# Carbon-doped crystals that contain nitrogen: maximum atomic spin moment and maximum gap near the Fermi level

The table below lists the calculated maximum atomic spin moment and maximum gap near the Fermi level of 9 carbon-doped crystals that contain nitrogen. All values were obtained with r2SCAN in VASP 6.6.1. These calculations start from structures that had previously been relaxed with PBEsol.

| crystal | crystal structure | defect | max. spin moment of an atom (μB) | max. gap near the Fermi level (eV) |
|---|---|---|---|---|
| Al3NO3 | R-3m | C-doped, cell of 28 atoms | 0.39 | 2.7 |
| Si3N4 | P6_3/m | C-doped, cell of 28 atoms | 0.39 | 2.6 |
| Si5GeN8 | I-4 | C-doped, cell of 28 atoms | 0.40 | 2.2 |
| Si2GeN4 | P2_1/m | C-doped, cell of 28 atoms | 0.40 | 2.5 |
| Al2GaN3 | I4/mmm | C-doped, cell of 30 atoms | 0.20 | 2.4 |
| GaAlN2 | P3m1 | C-doped, cell of 36 atoms | 0.26 | 3.0 |
| InAlN2 | R3m | C-doped, cell of 28 atoms | 0.25 | 0.8 |
| AlN | wurtzite | C-doped, cell of 36 atoms | 0.31 | 3.5 |
| Y2ScAlN4 | R3m | C-doped, cell of 32 atoms | 0.31 | 0.3 |

Among these crystals, C-doped AlN has the largest maximum gap near the Fermi level (3.5 eV), while C-doped Y2ScAlN4 has the smallest (0.3 eV). The maximum gap near the Fermi level does not follow the maximum atomic spin moment in any evident way for this set of crystals.